For 15 crystals of space group P2/m, the table gives volume per atom and density. The values come from MACE-MPA-0 calculations run in MACE 0.3.16. Unlike the other columns, the mean atomic mass needs no calculation beyond the formula.

| crystal | volume per atom (Å³) | mean atomic mass (u) | density (g/cm³) |
|---|---|---|---|
| ZrTiV2N4 | 9.73 | 37 | 6.34 |
| ZrSiGe2O8 | 10.13 | 33 | 5.36 |
| Zr2CrMo5N8 | 10.48 | 52 | 8.18 |
| Hf2TiVN4 | 10.50 | 64 | 10.12 |
| MgZn4CdO6 | 10.69 | 41 | 6.40 |
| ZrTa2Mo3C6 | 11.12 | 68 | 10.11 |
| FeNi | 11.43 | 57 | 8.32 |
| Al2NiCu | 12.99 | 44 | 5.63 |
| AlCuSO | 13.49 | 35 | 4.26 |
| PtIr3 | 15.20 | 193 | 21.08 |
| ScCrMo2 | 15.65 | 72 | 7.66 |
| Al5In | 18.10 | 42 | 3.82 |
| ZnNi2PdSb4 | 19.73 | 97 | 8.16 |
| ZnGaHgSb2 | 27.31 | 116 | 7.04 |
| ZnCdPb6Se8 | 28.40 | 128 | 7.50 |

The largest volume per atom in the table belongs to ZnCdPb6Se8, at 28.40 Å³, and the smallest to ZrTiV2N4, at 9.73 Å³. On the whole, mean atomic mass follows volume per atom: where the volume per atom is larger, the mean atomic mass tends to be higher. The trend does not hold for AlCuSO and Zr2CrMo5N8. Although the volume per atom of AlCuSO is larger (13.49 Å³ versus 10.48 Å³), its mean atomic mass is lower (35 u versus 52 u). Likewise, Al5In has a larger volume per atom than ZrTa2Mo3C6, 18.10 Å³ compared with 11.12 Å³, while its mean atomic mass is lower, with 42 u for Al5In and 68 u for ZrTa2Mo3C6. A mean volume per atom of 21.53 Å³ holds for the 4 crystals that contain zinc, against 12.62 Å³ for the rest.